## Tin vacancies, maximum shift of a host atom and outward shift of the neighbours

Values for maximum shift of a host atom and outward shift of the neighbours of 8 tin vacancies come from r2SCAN calculations run in VASP.

\begin{tabular}{lrrrr}
\hline
crystal & crystal structure & defect & max. shift of a host atom (Å) & mean outward shift of neighbours (Å) \\
\hline
Si4Ge5Sn3 & P3m1 & Sn vacancy (next to 3 Ge and 1 Si), cell of 35 atoms & 2.6 & -0.74 \\
ZrSnSe2S2 & P-4 & Sn vacancy (next to 4 Se), cell of 23 atoms & 1.2 & -0.83 \\
Si3Sn & P3m1 & Sn vacancy, cell of 35 atoms & 0.7 & -0.48 \\
Zn2Sn3O8 & P6\_3mc & Sn vacancy, cell of 25 atoms & 0.6 & 0.11 \\
Si5Sn & P2\_1/m & Sn vacancy, cell of 23 atoms & 0.5 & -0.39 \\
SiGeSnN4 & Imma & Sn vacancy, cell of 27 atoms & 0.5 & 0.20 \\
SiSn7 & P3m1 & Sn vacancy (site 6 of 7), cell of 31 atoms & 0.5 & -0.33 \\
Zn2SnO4 & spinel & Sn vacancy, cell of 27 atoms & 0.2 & 0.22 \\
\hline
\end{tabular}

The largest maximum shift of a host atom belongs to the Sn vacancy in Si4Ge5Sn3 (2.6 Å) and the smallest to the Sn vacancy in Zn2SnO4 (0.2 Å). A larger outward shift of the neighbours usually goes with a smaller maximum shift of a host atom. One exception is the Sn vacancy in Zn2Sn3O8. Its outward shift of the neighbours is larger than that of the Sn vacancy in Si5Sn (0.11 Å vs -0.39 Å), but its maximum shift of a host atom is larger (0.6 Å vs 0.5 Å).